# Densities of crystals that contain nitrogen

Below you'll find the densities of 12 crystals that contain nitrogen. Everything was calculated in VASP at the PBE level. The mean atomic mass is fixed by the formula alone and isn't an output of the calculations.

\begin{tabular}{lrrr}
\hline
crystal & structure & density (g/cm³) & mean atomic mass (u) \\
\hline
TaN & P-3m1 & 11.0 & 97.5 \\
Nb5N & P6/mmm & 7.0 & 79.8 \\
YIn3N4 & P3m1 & 6.1 & 61.2 \\
GaN & rock salt & 7.1 & 41.9 \\
B4As3N & Pmm2 & 5.0 & 35.3 \\
YGaC2N2 & P-1 & 4.4 & 35.1 \\
VN & I4mm & 6.1 & 32.5 \\
BeGaN & P4/nmm & 4.2 & 30.9 \\
Si4N & I4/mmm & 2.5 & 25.3 \\
Al3N & R3m & 2.3 & 23.7 \\
Al4N3 & R-3m & 3.7 & 21.4 \\
NaCNO & R3m & 1.8 & 16.3 \\
\hline
\end{tabular}

There's a general trend here: the higher the mean atomic mass, the higher the density, more or less. B4As3N and VN don't follow the trend. The mean atomic mass of B4As3N is 35.3 u, that of VN 32.5 u, yet B4As3N has the lower density: 5.0 g/cm³ against 6.1 g/cm³.

Even though the atoms of B4As3N are heavier, it is the less dense of the two, because they take up more room: 11.79 Å³ per atom against 8.77 Å³ for VN. TaN has the highest density here, 11.0 g/cm³. At the other end is NaCNO, with 1.8 g/cm³.